# Effective hole mass, density and band gap for a set of crystals that contain niobium

Here you find 13 crystals that contain niobium with their effective hole mass, density and band gap, all calculated with PBEsol using VASP.

```json
[
  {"crystal": "NbInPt", "structure": "half-Heusler", "hole mass (mₑ)": 0.175, "density (g/cm³)": 11.2, "band gap (eV)": 0.51},
  {"crystal": "NbAu3Te3Se", "structure": "R3m", "hole mass (mₑ)": 0.267, "density (g/cm³)": 8.2, "band gap (eV)": 0.82},
  {"crystal": "NbGaPb2O6", "structure": "Amm2", "hole mass (mₑ)": 0.541, "density (g/cm³)": 8.8, "band gap (eV)": 2.03},
  {"crystal": "LiNbO2", "structure": "P6_3/mmc", "hole mass (mₑ)": 0.637, "density (g/cm³)": 5.8, "band gap (eV)": 1.66},
  {"crystal": "SrNb2Sn3O9", "structure": "P-3m1", "hole mass (mₑ)": 0.649, "density (g/cm³)": 5.5, "band gap (eV)": 2.08},
  {"crystal": "NbInPb2O6", "structure": "Amm2", "hole mass (mₑ)": 0.692, "density (g/cm³)": 8.3, "band gap (eV)": 2.81},
  {"crystal": "Sr3NbGaO7", "structure": "I4mm", "hole mass (mₑ)": 1.299, "density (g/cm³)": 5.5, "band gap (eV)": 0.47},
  {"crystal": "Rb2KNb3O9", "structure": "P3m1", "hole mass (mₑ)": 1.680, "density (g/cm³)": 5.3, "band gap (eV)": 2.29},
  {"crystal": "ScNbO4", "structure": "I4_1/a", "hole mass (mₑ)": 1.711, "density (g/cm³)": 5.2, "band gap (eV)": 3.34},
  {"crystal": "La3Y3Nb2O14", "structure": "Pm", "hole mass (mₑ)": 1.873, "density (g/cm³)": 6.0, "band gap (eV)": 2.94},
  {"crystal": "Na2Li2TaNb3O12", "structure": "R3", "hole mass (mₑ)": 2.646, "density (g/cm³)": 5.2, "band gap (eV)": 3.12},
  {"crystal": "Nb2AsPO8", "structure": "Pc", "hole mass (mₑ)": 2.713, "density (g/cm³)": 4.5, "band gap (eV)": 2.33},
  {"crystal": "NbAlO4", "structure": "C2/m", "hole mass (mₑ)": 2.857, "density (g/cm³)": 4.3, "band gap (eV)": 3.55}
]
```

The effective hole mass ranges from 0.175 mₑ for NbInPt up to 2.857 mₑ for NbAlO4. On the whole, effective hole mass falls as density rises in this table, though not in every case.

Not every pair fits. The effective hole mass of La3Y3Nb2O14 is larger than that of SrNb2Sn3O9 (1.873 mₑ against 0.649 mₑ), although the density of La3Y3Nb2O14 is higher (6.0 g/cm³ against 5.5 g/cm³). NbInPb2O6 and LiNbO2 likewise go against the trend. I get 8.3 g/cm³ and 5.8 g/cm³ for the density of NbInPb2O6 and LiNbO2, so NbInPb2O6 has the higher density. Its effective hole mass, however, is larger: 0.692 mₑ for NbInPb2O6 and 0.637 mₑ for LiNbO2. Calculations of this kind do not tell us whether all of these crystals can be made, and some of them exist only on paper.